### Poisson's ratio, Debye temperature, minimum optical phonon frequency and bulk modulus of crystals of space group R32

The table lists the Poisson's ratio, Debye temperature, minimum optical phonon frequency and bulk modulus of 14 crystals of space group R32, all calculated with PET-OMat-S in UPET.

```
crystal,Poisson's ratio,elastic Debye temperature (K),min. optical phonon at Γ (cm⁻¹),bulk modulus (GPa)
AlFeO3,0.2808,761,194,209.2
Ti2TaN3,0.2194,716,230,278.4
Sc5InN6,0.3014,566,144,154.7
Mn3Fe8Co,0.2123,563,145,175.2
TaW2N3,0.2930,496,157,345.4
Hf3Ti3N4,0.2675,491,116,209.5
Cr3Mo3Ge2,0.3069,478,139,237.7
Co5Mo3,0.3689,366,99,215.8
V2Al3As3,0.3381,326,57,88.0
Ta5Mo3,0.3362,302,83,210.7
Ru5Mo3,0.4070,298,90,264.2
Ti3W5,0.3631,289,99,214.6
Mn2FeTe3,0.1940,222,63,32.4
Au5Sb,0.4283,132,27,115.2
```

Au5Sb has the lowest minimum optical phonon frequency of the set and Ti2TaN3 the highest, with 27 cm⁻¹ and 230 cm⁻¹. The table shows a tendency for the minimum optical phonon frequency to increase along with the Debye temperature. Compare V2Al3As3 with Ti3W5: the Debye temperature of V2Al3As3, 326 K, exceeds that of Ti3W5, 289 K, yet the minimum optical phonon frequency of V2Al3As3, 57 cm⁻¹, is lower than the 99 cm⁻¹ of Ti3W5. Averaged over the 4 crystals that contain nitrogen, the minimum optical phonon frequency comes to 162 cm⁻¹, compared with 100 cm⁻¹ for the rest.